The values below are calculated, not measured. They give the defect formation energy, outward shift of the neighbours and maximum shift of a host atom of 12 point defects in crystals that contain niobium, from SevenNet-0 runs in SevenNet 0.13.0.

| crystal | crystal structure | defect | defect formation energy (eV) | mean outward shift of neighbours (Å) | max. shift of a host atom (Å) |
|---|---|---|---|---|---|
| TiNbCo4 | F-43m | Co-on-Ti antisite, cell of 24 atoms | 1.3 | -0.038 | 0.173 |
| Zr2Nb3CN4 | Cm | Nb-on-Zr antisite (next to 6 N), cell of 30 atoms | 1.7 | 0.016 | 0.081 |
| NbH2 | fluorite | Nb vacancy, cell of 47 atoms | 1.1 | -0.082 | 0.082 |
| Sr3TiNb2O9 | P-3m1 | Nb-on-Sr antisite (site 1 of 2), cell of 30 atoms | 6.1 | 0.017 | 0.151 |
| Nb2CS | P6_3/mmc | C-on-S antisite, cell of 32 atoms | 1.4 | -0.255 | 0.255 |
| Nb2AsP | Imm2 | P-on-As antisite, +2% biaxial strain in the (001) plane, cell of 36 atoms | -0.6 | -0.084 | 0.090 |
| CaZrNb2O8 | C2 | O vacancy (site 1 of 4), cell of 23 atoms | 5.4 | 0.040 | 0.387 |
| Li2NbBiO6 | R3 | Li-on-Nb antisite, cell of 40 atoms | 9.9 | 0.144 | 0.230 |
| K3Ta2NbO9 | P4/mmm | O vacancy (site 1 of 4), cell of 29 atoms | 5.5 | 0.117 | 0.145 |
| TaNb3C4 | Pm-3m | Nb vacancy, cell of 31 atoms | 3.5 | 0.021 | 0.044 |
| Ta2NbN3 | P3 | N vacancy (next to 2 Nb and 3 Ta), cell of 35 atoms | 2.1 | -0.031 | 0.223 |
| YNbO4 | P2/c | Y-on-Nb antisite, cell of 24 atoms | 3.0 | 0.253 | 0.321 |

The Y-on-Nb antisite in YNbO4 has the largest outward shift of the neighbours in the table, 0.253 Å. The C-on-S antisite in Nb2CS has the smallest, -0.255 Å. In most cases, a crystal with a higher defect formation energy also has a larger outward shift of the neighbours. This is a tendency, not a law. Compare the Nb-on-Sr antisite in Sr3TiNb2O9 and the Y-on-Nb antisite in YNbO4: defect formation energy 6.1 eV and 3.0 eV, outward shift of the neighbours 0.017 Å and 0.253 Å. Here the crystal with the higher defect formation energy has the smaller outward shift of the neighbours, against the trend.